Gap between filled and empty levels and defect formation energy computed for a set of cadmium interstitials in crystals that contain tellurium

Listed below are 6 cadmium interstitials in crystals that contain tellurium with their gap between filled and empty levels and defect formation energy, all calculated with r2SCAN using VASP 6.6.1.

```
crystal      crystal structure                             defect  gap between filled and empty levels (eV)  defect formation energy (eV)
Cd2TeSe                  P-4m2  Cd interstitial, cell of 33 atoms                                     0.000                          2.30
Cd6TeSe3S2                  Pm  Cd interstitial, cell of 25 atoms                                     0.000                          2.59
MgZnCdTe3                 P3m1  Cd interstitial, cell of 25 atoms                                     0.219                          2.26
CdTe                  wurtzite  Cd interstitial, cell of 37 atoms                                     0.388                          1.60
Cd5Hg2Te6Se               Imm2  Cd interstitial, cell of 29 atoms                                     0.481                          1.16
ZnCd3Te4                 P-43m  Cd interstitial, cell of 33 atoms                                     0.674                          1.97
```

The defect formation energy tends to fall as the gap between filled and empty levels rises across the table. Compared with the Cd interstitial in CdTe, the Cd interstitial in ZnCd3Te4 goes against the tendency. Its gap between filled and empty levels is larger (0.674 eV against 0.388 eV), but its defect formation energy is higher (1.97 eV against 1.60 eV). Averaged over the 3 crystals that contain selenium, the gap between filled and empty levels is 0.160 eV. The remaining crystals average 0.427 eV. Every defect carries no charge. The reference for exchanged atoms is the pure elements.